We start with 9 films that contain oxygen. Their band gap, ionisation energy and electron affinity were calculated with HISS in the unnamed code, and the table shows the results. Keep in mind that a different method, HSE06, was used to relax the crystal structures before these calculations were done.

| crystal | crystal structure | film | band gap (eV) | ionisation energy (eV) | electron affinity (eV) |
|---|---|---|---|---|---|
| Ga2O3(100) | Pbcn | 11.0 Å | 5.06 | 8.1 | 3.075 |
| CaO2(010) | C2/c | 8.9 Å | 3.87 | 4.9 | 1.042 |
| ScVO4(001) | I4_1/a | 7.9 Å | 4.75 | 9.6 | 4.845 |
| BaY2NiO5(100) | Immm | 5.6 Å | 3.66 | 5.2 | 1.569 |
| MgSiO3(110) | Cmcm | 10.3 Å | 6.18 | 7.8 | 1.655 |
| CaWO4(101) | I4_1/a | 9.5 Å | 6.83 | 7.9 | 1.078 |
| In2O3(11-20) | R-3c | 11.0 Å | 2.87 | 8.2 | 5.318 |
| Y2ZnNiO6(11-20) | R-3 | 10.9 Å | 2.63 | 7.9 | 5.256 |
| GaBiO3(001) | Pcca | 14.9 Å | 3.55 | 5.9 | 2.323 |

The ionisation energy is highest for ScVO4(001) (9.6 eV) and lowest for CaO2(010) (4.9 eV). If you sort the table by electron affinity, you will find that a larger electron affinity generally means a higher ionisation energy. GaBiO3(001) and CaWO4(101) are an example that does not fit. Although the electron affinity of GaBiO3(001) is larger (2.323 eV, versus 1.078 eV for CaWO4(101)), its ionisation energy is lower (5.9 eV, versus 7.9 eV).